The table lists the volume per atom and density of 19 crystals of two elements, calculated with Tersoff in LAMMPS 22 Jul 2025. Only the mean atomic mass comes from the formula. It is not an outcome of the calculations.

\begin{tabular}{lrrr}
\hline
crystal & volume per atom (Å³) & mean atomic mass (u) & density (g/cm³) \\
\hline
SiO2 (Fd-3m) & 18.2 & 20 & 1.82 \\
SiO2 (I-4) & 16.7 & 20 & 1.99 \\
SiC (Pmma) & 10.6 & 20 & 3.13 \\
Si3C2 (Cm) & 12.0 & 22 & 3.01 \\
Si5C (P-6m2) & 16.3 & 25 & 2.58 \\
Si7C (Amm2) & 17.2 & 26 & 2.52 \\
Si9C (I-4) & 17.4 & 26 & 2.53 \\
Si7Ge (R3) & 18.6 & 34 & 3.01 \\
Si7Ge (Pmm2) & 20.3 & 34 & 2.75 \\
Si7Ge (P-43m) & 20.3 & 34 & 2.75 \\
Si5Ge (P2/m) & 20.4 & 36 & 2.89 \\
Si4Ge (R3m) & 20.5 & 37 & 2.99 \\
Si3Ge (Fmm2) & 21.9 & 39 & 2.97 \\
Si3Ge (Cmcm) & 20.6 & 39 & 3.15 \\
GaN (wurtzite) & 11.4 & 42 & 6.11 \\
Si5Ge3 (Cmm2) & 21.0 & 45 & 3.55 \\
Si3Ge2 (R-3m) & 21.0 & 46 & 3.63 \\
SiGe (Pmna) & 21.3 & 50 & 3.93 \\
SiGe (Cc) & 21.3 & 50 & 3.93 \\
\hline
\end{tabular}

With 21.9 Å³, Si3Ge (Fmm2) has the largest volume per atom of all, while the volume per atom of SiC, 10.6 Å³, is the smallest in the table. On the whole, a higher mean atomic mass goes with a larger volume per atom. GaN and SiO2 (Fd-3m) depart from this pattern. The mean atomic mass is higher for GaN (42 u) than for SiO2 (Fd-3m) (20 u), yet the volume per atom of GaN, at 11.4 Å³, is smaller than the 18.2 Å³ found for SiO2 (Fd-3m). Likewise, Si3Ge2 has the higher mean atomic mass when compared with Si3Ge (Fmm2) (46 u against 39 u), but the volume per atom of Si3Ge2, 21.0 Å³, is smaller than that of Si3Ge (Fmm2), 21.9 Å³. The 11 crystals that contain germanium have a mean volume per atom of 20.7 Å³, the others one of 15.0 Å³.